The following table holds the shear modulus, density and longitudinal speed of sound of 10 crystals of three elements. Each value was obtained from a MACE-MPA-0 calculation in MACE 0.3.16.

| crystal | shear modulus (GPa) | density (g/cm³) | longitudinal speed of sound (km/s) |
|---|---|---|---|
| Ca3ZnO4 (Pm-3m) | 69.80 | 3.930 | 7.2 |
| LaFe2As2 (I4/mmm) | 43.17 | 7.625 | 4.9 |
| Zn4CdO5 (R3m) | 33.69 | 5.691 | 5.3 |
| Hg3Te2Se (P3m1) | 14.10 | 7.380 | 2.8 |
| Ti2MnB6 (R-3m) | 221.09 | 4.879 | 10.4 |
| Fe8Si7Ge (R3) | 122.57 | 6.769 | 7.1 |
| MoTe3O12 (P4/mmm) | 98.23 | 4.984 | 7.5 |
| CoIrRu2 (P3m1) | 168.87 | 14.037 | 6.2 |
| Zn3Sb2P4 (P-43m) | 7.48 | 4.343 | 3.8 |
| Hf5InN6 (C2/m) | 98.20 | 12.730 | 5.5 |

On the whole, the crystals with the higher shear modulus are also those with the higher longitudinal speed of sound. Compare CoIrRu2 with Ca3ZnO4. The shear modulus is 168.87 GPa for CoIrRu2 and 69.80 GPa for Ca3ZnO4. The longitudinal speed of sound, however, is 6.2 km/s for CoIrRu2 and 7.2 km/s for Ca3ZnO4, so it is lower for CoIrRu2.

Averaged over the 3 crystals that contain zinc, the shear modulus is 36.99 GPa. For the remaining crystals the mean is 109.46 GPa. At 221.09 GPa, the shear modulus of Ti2MnB6 is the highest in the table. At the other end stands Zn3Sb2P4, with 7.48 GPa.